This memo reports the ionisation energy and band gap of 9 sheets that contain germanium. All values were calculated with PBE0@PBE using GPAW. Structural relaxation was carried out in advance with PBE, not with the method used for the values reported here.

| crystal | ionisation energy (eV) | band gap (eV) |
|---|---|---|
| GeTe | 4.77 | 1.87 |
| ZnGeI6 | 7.17 | 1.78 |
| ZnGeCl6 | 9.21 | 4.67 |
| Ge2AsP | 6.10 | 2.76 |
| Si5GeAs3P3 | 6.30 | 3.05 |
| SiGe5As3P3 | 6.11 | 2.80 |
| Ge4TeSe3 | 4.86 | 2.06 |
| ZnGeBr6 | 8.28 | 3.25 |
| SiGeAsP | 6.24 | 2.92 |

At 9.21 eV, the ionisation energy of ZnGeCl6 is the highest in this set. That of GeTe, at 4.77 eV, is the lowest. The data indicate that ionisation energy and band gap tend to increase together. A higher ionisation energy is mostly accompanied by a larger band gap. The tendency is not followed by ZnGeI6 and Ge2AsP. Here ZnGeI6 has the higher ionisation energy, 7.17 eV compared with 6.10 eV, while its band gap of 1.78 eV is smaller than the value of 2.76 eV for Ge2AsP. For the 3 crystals in the table that contain zinc, the mean ionisation energy amounts to 8.22 eV. The remaining crystals average 5.73 eV.